Mean nearest-neighbour distance and surface energy in a set of films that contain nickel

This table gathers calculated mean nearest-neighbour distance and surface energy for 6 films that contain nickel. The calculations were done in UPET with PET-OMAD-S.

| crystal | crystal structure | film | mean nearest-neighbour distance (Å) | surface energy (J/m²) |
|---|---|---|---|---|
| Ti2InNi2(100) | P4_2/mnm | 6.8 Å | 2.46 | 1.949 |
| NiAg3(111) | Cu3Au type | 6.8 Å | 2.70 | 1.186 |
| YNi(010) | Pnma | 4.1 Å | 2.46 | 1.268 |
| In3Ni2(0001) | P-3m1 | 10.7 Å | 2.62 | 1.187 |
| CoNiB2(100) | C2/m | 3.6 Å | 1.94 | 2.450 |
| HfNi2Si2(100) | I4/mmm | 7.4 Å | 2.33 | 2.253 |

The mean nearest-neighbour distance and the surface energy mostly move in opposite directions here. The largest mean nearest-neighbour distance belongs to NiAg3(111) (2.70 Å). The smallest mean nearest-neighbour distance belongs to CoNiB2(100) (1.94 Å).